**Point defects in crystals that contain tantalum and their distance to the site's neighbours, change in volume per atom and density of states near the Fermi level**

The table lists 10 point defects in crystals that contain tantalum together with their distance to the site's neighbours, change in volume per atom and density of states near the Fermi level, as calculated with PBEsol in VASP.

```
crystal      crystal structure                                          defect  mean distance to neighbours (Å)  change in volume (%)  DOS within 0.4 eV of the Fermi level (states/eV per atom)
TiTa2AlC2                 P3m1                                          25% Nb                             2.14                  0.16                                                       0.33
Ta4CN                    P-3m1                      Mo-doped, cell of 24 atoms                             2.14                 -0.57                                                       0.37
TaMoN2                   P-6m2                      Nb-doped, cell of 36 atoms                             2.21                 -0.04                                                       0.42
Hf2Ta3C5                I4/mmm                                           20% O                             2.28                  0.17                                                       0.40
TaNbAsP                   Imm2                                          20% Si                             2.58                  0.63                                                       0.30
TaNbRu2                 P4/mmm  25% W, −0.8% biaxial strain in the (001) plane                             2.64                  0.42                                                       0.85
TiTa2Si3Ge3                 C2                                          25% Hf                             2.75                  1.61                                                       0.29
Ti3TaSi4                  Pmmm                                        12.5% As                             2.79                  2.07                                                       0.57
TaSi2                   P6_422                                        5.56% Ge                             2.86                  0.57                                                       0.31
Ta                         bcc                                        12.5% Zr                             2.86                  2.31                                                       1.37
```

Where the distance to the site's neighbours is larger, the change in volume per atom is usually larger too. Compare TaSi2 with 5.56% Ge with TiTa2Si3Ge3 with 25% Hf. The distance to the site's neighbours is larger for TaSi2 with 5.56% Ge (2.86 Å against 2.75 Å), but the change in volume per atom of TaSi2 with 5.56% Ge is smaller (0.57 % against 1.61 %).